For 7 crystals of space group P2 that contain oxygen we calculated minimum direct gaps with WC, using GPAW, and collected the results in the table. Structural relaxation was done beforehand, with r2SCAN. The mean atomic mass is fixed by the chemical formula rather than computed.

| crystal | minimum direct gap (eV) | mean atomic mass (u) |
|---|---|---|
| LaYTaNbO8 | 3.737 | 52.5 |
| LaLuTa2O8 | 4.130 | 67.0 |
| LuYTa2O8 | 4.387 | 62.8 |
| HfSn3O8 | 2.363 | 55.2 |
| LaLuTaNbO8 | 3.708 | 59.6 |
| LuTa2AlO8 | 3.858 | 57.7 |
| LuScTa2O8 | 4.074 | 59.2 |

The mean atomic mass and the minimum direct gap tend to rise together: a higher mean atomic mass usually comes with a larger minimum direct gap. The tendency does not hold for LaLuTaNbO8 and LuTa2AlO8. The mean atomic mass of LaLuTaNbO8 is higher, at 59.6 u against 57.7 u, but its minimum direct gap is smaller: 3.708 eV against 3.858 eV. LuYTa2O8 tops the table in minimum direct gap with 4.387 eV, while HfSn3O8 comes last with 2.363 eV.

Not all of the crystals listed here are necessarily possible to make, and calculations of this kind cannot tell. Some exist only on paper.